For 15 crystals of space group Immm, the band gaps were calculated with LDA, using GPAW 26.7.0, and are summarised in the table. Relaxation of the structures had been carried out beforehand with PBE. Mean atomic masses are given for reference and were obtained from the formulae, not from the calculations.

```
crystal   mean atomic mass (u)  band gap (eV)
Zr3HfO8                   48.3          3.503
Si3SnO8                   27.6          2.995
Hf3TiO8                   59.3          2.449
HfTi3O8                   37.5          1.892
YAl4N5                    26.7          1.468
Na2PtO2                   54.6          1.255
SiSn3O8                   42.7          1.061
Pb3TeSe2                 151.2          0.304
YGa4N5                    43.8          0.175
BiSbTe3                  142.7          0.000
CoNi2Ge6                  68.0          0.000
FeW2B2                    89.0          0.000
AlMo3                     78.7          0.000
Ta2NbC3                   81.8          0.000
YIn4N5                    61.8          0.000
```

A higher mean atomic mass mostly goes with a smaller band gap. One departure from this is found for Pb3TeSe2 compared with CoNi2Ge6. The mean atomic mass is higher for Pb3TeSe2 (151.2 u against 68.0 u), but the band gap is larger (0.304 eV against 0.000 eV).

Band gaps calculated with LDA are usually smaller than measured ones.